Density of states near the Fermi level and work function of films that contain hafnium

The following table collects calculated density of states near the Fermi level and work function for 7 films that contain hafnium. We obtain them with r2SCAN in VASP. A relaxation with LDA precedes these calculations and supplies the structures.

| crystal | crystal structure | film | DOS within 0.2 eV of the Fermi level (states/eV per atom) | work function (eV) |
|---|---|---|---|---|
| HfTiAg(001) | – | 12 Å, Hf at the surface | 1.0 | 4.141 |
| HfNbN2(11-20) | P-3m1 | 7.5 Å | 0.6 | 4.121 |
| ZrHf3N4(100) | Imm2 | 6.2 Å | 0.5 | 4.050 |
| ZrHf2C3(001) | Immm | 19.5 Å | 0.2 | 3.540 |
| Hf2CN(10-10) | P-3m1 | 8.2 Å | 0.5 | 3.519 |
| HfTi5N6(100) | C2/m | 4.5 Å | 0.4 | 3.127 |
| HfTiN2(110) | P4/mmm | 6.5 Å | 0.4 | 2.189 |

The lowest density of states near the Fermi level belongs to ZrHf2C3(001) (0.2 states/eV per atom), the highest density of states near the Fermi level to HfTiAg(001) (1.0 states/eV per atom). As a rule, the density of states near the Fermi level is higher where the work function is larger. ZrHf2C3(001) runs against this tendency: its work function is larger than that of HfTi5N6(100) (3.540 eV against 3.127 eV), yet its density of states near the Fermi level is lower (0.2 states/eV per atom against 0.4 states/eV per atom). Compare HfTiAg(001) and HfNbN2(11-20): the work function is 4.141 eV and 4.121 eV, nearly equal, while the density of states near the Fermi level is 1.0 states/eV per atom and 0.6 states/eV per atom.